# Survey of band gap, volume per atom and formation energy across crystals of space group R3m

The table below lists the band gap, volume per atom and formation energy of 20 crystals of space group R3m, calculated with r2SCAN in the unnamed code. The mean atomic mass given in the table is not a calculated quantity. It follows directly from the chemical formula.

```
crystal	band gap (eV)	mean atomic mass (u)	volume per atom (Å³)	formation energy (eV/atom)
In2CS	0.0	68.4	20.952	0.082
GaIn2B2P5	0.2	47.6	18.783	-0.044
In2B2SbAsN2	0.0	59.5	16.136	-0.059
Si7SnC8	0.7	25.7	11.003	-0.140
In5AsP3N	0.0	75.6	24.145	-0.195
Al3InBAs5	0.0	58.1	22.192	-0.300
Ga5AsP3N	0.0	53.0	18.910	-0.354
ZnHgAsBr	0.0	105.2	27.490	-0.379
Al3Ga2Sb2As3	0.3	68.9	25.328	-0.397
Sn4Se7S	0.7	88.3	26.798	-0.429
Li4CuAuSb2	0.2	66.5	16.606	-0.525
Zn2Cd3Te3S2	0.4	91.5	28.534	-0.612
Al6GaP7	1.8	32.0	20.516	-0.716
Ti7TaC4	0.0	47.0	13.409	-0.774
NbVCN	0.0	42.5	9.991	-0.893
ScInSe2	0.2	79.4	25.566	-1.361
ZrHf6C4N3	0.0	89.4	12.199	-1.498
ZnGaIn3CdO8	1.8	51.4	12.701	-1.748
Si3GeO8	5.5	23.7	17.777	-2.642
ScAlMgO4	5.1	22.9	10.747	-3.382
```

In the majority of cases, the crystals of higher mean atomic mass are also those of larger volume per atom. ZrHf6C4N3 and Al3InBAs5 go against this tendency. ZrHf6C4N3 has the higher mean atomic mass of the two (89.4 u against 58.1 u). Yet its volume per atom is smaller: 12.199 Å³ against 22.192 Å³.